BEEF-vdW calculations with VASP were performed for 6 lead-doped crystals, and the resulting substitution energy, density of states near the Fermi level, distance to the site's neighbours and change in volume per atom are given in the table.

| crystal | crystal structure | defect | substitution energy (eV) | DOS within 0.4 eV of the Fermi level (states/eV per atom) | mean distance to neighbours (Å) | change in volume (%) |
|---|---|---|---|---|---|---|
| InNi3Sn2 | P6/mmm | Pb-doped, cell of 36 atoms | 0.735 | 0.495 | 2.7239 | 0.61 |
| Pd9Sn2Bi | P4/mmm | Pb-doped, cell of 24 atoms | 0.812 | 0.374 | 2.9225 | 0.98 |
| Al3Pt2 | P-3m1 | Pb-doped, cell of 45 atoms | 2.528 | 0.201 | 2.9758 | 1.83 |
| AlCo | CsCl type | Pb-doped, cell of 32 atoms | 3.957 | 0.613 | 2.5717 | 3.19 |
| MoN | P6_3/mmc | Pb-doped, cell of 32 atoms | 6.179 | 0.488 | 2.4225 | 3.85 |
| NiSi2 | fluorite | Pb-doped, cell of 48 atoms | 5.882 | 0.376 | 2.7484 | 5.42 |

Crystals with a larger change in volume per atom tend to show a higher substitution energy as well. An exception is provided by Pb-doped NiSi2 and Pb-doped MoN: Pb-doped NiSi2 has the larger change in volume per atom (5.42 % against 3.85 %), yet its substitution energy is lower (5.882 eV against 6.179 eV). Among the crystals listed, Pb-doped NiSi2 exhibits the largest change in volume per atom, at 5.42 %, while Pb-doped InNi3Sn2 exhibits the smallest, at 0.61 %.